**Sheets that contain vanadium: net spin moment per atom and density of states near the Fermi level**

Below are 8 sheets that contain vanadium. For each one the table gives the net spin moment per atom and density of states near the Fermi level, as calculated with LDA (VWN) in FLEUR. Structure relaxation was done separately, with PBE+D3(BJ), ahead of the calculations reported here.

```
crystal	form	net moment per atom (μB)	DOS within 0.2 eV of the Fermi level (states/eV per atom)
VAsBr	2 layers	0.000	1.029
HfVTe4	2 layers	0.200	0.584
TiVS4	single layer	0.001	0.597
TaVTe4	single layer	0.189	0.663
TiVTe4	2 layers	0.138	0.706
VSe2	4 layers	0.000	0.771
VTe2	parallel, Te over a deeper Te	0.000	0.837
HfVS4	2 layers	0.151	0.555
```

Of the crystals listed, 4 contain tellurium. Their mean net spin moment per atom is 0.132 μB, while the others have a mean of 0.038 μB. There is a general tendency for the net spin moment per atom to be smaller in crystals whose density of states near the Fermi level is higher. Exceptions exist. For HfVTe4, the density of states near the Fermi level is 0.584 states/eV per atom and the net spin moment per atom 0.200 μB, for HfVS4 they are 0.555 states/eV per atom and 0.151 μB, so the density of states near the Fermi level of HfVTe4 is higher while its net spin moment per atom is larger.